Survey of net spin moment per atom and degree of spin polarisation near the Fermi level in crystals that contain rhodium

Calculations with SCAN in VASP 6.6.1 gave the net spin moment per atom and degree of spin polarisation near the Fermi level of the 7 crystals that contain rhodium shown below. The crystal structures were relaxed beforehand with PBE.

\begin{tabular}{lrr}
\hline
crystal & net moment per atom (μB) & degree of spin polarisation (\%) \\
\hline
Fe5Rh4Ir (P4/m) & 2.200 & 80 \\
Fe5CoRh4 (P4/m) & 2.215 & 76 \\
FeRhBiAs (P3m1) & 0.718 & 20 \\
Co2PtRh (R-3m) & 1.229 & 68 \\
Fe5CuRh4 (P4/m) & 2.025 & 72 \\
Fe5NiRh4 (P4/m) & 2.111 & 78 \\
MnRhBiAs (P3m1) & 1.068 & 46 \\
\hline
\end{tabular}

A higher degree of spin polarisation near the Fermi level generally goes with a larger net spin moment per atom. Compare Fe5Rh4Ir and Fe5CoRh4. The degree of spin polarisation near the Fermi level is higher for Fe5Rh4Ir (80 %) than for Fe5CoRh4 (76 %), while the net spin moment per atom is smaller for Fe5Rh4Ir (2.200 μB) than for Fe5CoRh4 (2.215 μB). The highest degree of spin polarisation near the Fermi level in the table belongs to Fe5Rh4Ir (80 %), the lowest to FeRhBiAs (20 %).